Here are calculated values for 10 crystals that contain potassium, covering minimum direct gaps, obtained with PBE0 using PySCF. The crystal structures were relaxed beforehand with PBEsol. The mean atomic mass column comes straight from the chemical formula rather than from the calculations.

```
crystal,structure,mean atomic mass (u),minimum direct gap (eV)
KCl,rock salt,37,7.35
K2AgI3,P-3m1,94,4.07
K2PdBr4,P4/mmm,72,3.29
K2AuP,Cmcm,77,1.94
K2AgBr3,P-3m1,71,4.14
K2AuBi,Cmcm,121,2.00
KF,rock salt,29,9.09
K2AgCl3,P-3m1,49,4.65
K2PtBr4,P4/mmm,85,3.60
K2BiSbS4,C2/m,67,2.89
```

KF has the largest minimum direct gap in the table at 9.09 eV, while K2AuP has the smallest at 1.94 eV. On the whole, a higher mean atomic mass goes along with a smaller minimum direct gap in this set.

The trend breaks for K2AgI3 relative to K2BiSbS4, where a higher mean atomic mass (94 u rather than 67 u) comes with a minimum direct gap that is larger, namely 4.07 eV rather than 2.89 eV. In the sequence K2AgCl3 4.65 eV, K2AgBr3 4.14 eV, K2AgI3 4.07 eV, each step down the group gives a smaller value of the minimum direct gap.